The table below lists the elastic constant C13 and Young's modulus of 10 crystals that contain silver, all calculated with PET-MAD-S 1.6 in UPET.

| crystal | C13 (GPa) | Young's modulus (GPa) |
|---|---|---|
| K2AgBr3 (P-3m1) | 17.8 | 20 |
| AgInTe2 (R3m) | 23.7 | 25 |
| BeAgSb (P6_3mc) | 23.8 | 48 |
| NaAgBrCl (R3m) | 27.9 | 31 |
| AgSn2As2 (R-3m) | 33.0 | 30 |
| TlAgS2 (I-42d) | 48.8 | 35 |
| YZnAgP2 (P3m1) | 51.2 | 49 |
| BeAg2GeS4 (I-42m) | 51.2 | 70 |
| Al3Ga3Ag2 (P-4m2) | 64.0 | 35 |
| GaInAg2O4 (P-3m1) | 79.4 | 92 |

The highest Young's modulus in the table belongs to GaInAg2O4, at 92 GPa, and the lowest to K2AgBr3, at 20 GPa. The Young's modulus and the elastic constant C13 broadly rise together: the crystals with a higher Young's modulus are, for the most part, those with a higher elastic constant C13. This does not hold for every pair. Although the Young's modulus of BeAgSb (48 GPa) is higher than that of AgSn2As2 (30 GPa), the elastic constant C13 of BeAgSb is lower: 23.8 GPa against 33.0 GPa.